Computed density of states near the Fermi level and density for crystals of three elements

Below are 11 crystals of three elements with their density of states near the Fermi level and density. The values come from calculations with r2SCAN, run in the unnamed plane-wave code.

| crystal | DOS within 0.2 eV of the Fermi level (states/eV per atom) | density (g/cm³) |
|---|---|---|
| AgInTe2 (R3m) | 0.1 | 5.8 |
| Ru2Mo3N5 (P-6m2) | 0.6 | 9.1 |
| ThGaSi (I-4m2) | 0.6 | 8.5 |
| Ta2Nb3C5 (R-3m) | 0.3 | 10.4 |
| ScHfN2 (R-3m) | 0.2 | 9.1 |
| Ti2CuAg (P4/mmm) | 1.3 | 7.2 |
| CoNiGe2 (Pmn2_1) | 0.3 | 8.4 |
| Ta3VC4 (Cmmm) | 0.4 | 12.5 |
| Ni3Ag3Sn2 (P-4m2) | 0.5 | 9.9 |
| Ga2SbN (R3m) | 0.3 | 5.9 |
| InAgAu2 (F-43m) | 0.3 | 13.9 |

The density of states near the Fermi level and the density show no clear relation here. InAgAu2 has the highest density in the table, 13.9 g/cm³. AgInTe2 has the lowest density, 5.8 g/cm³.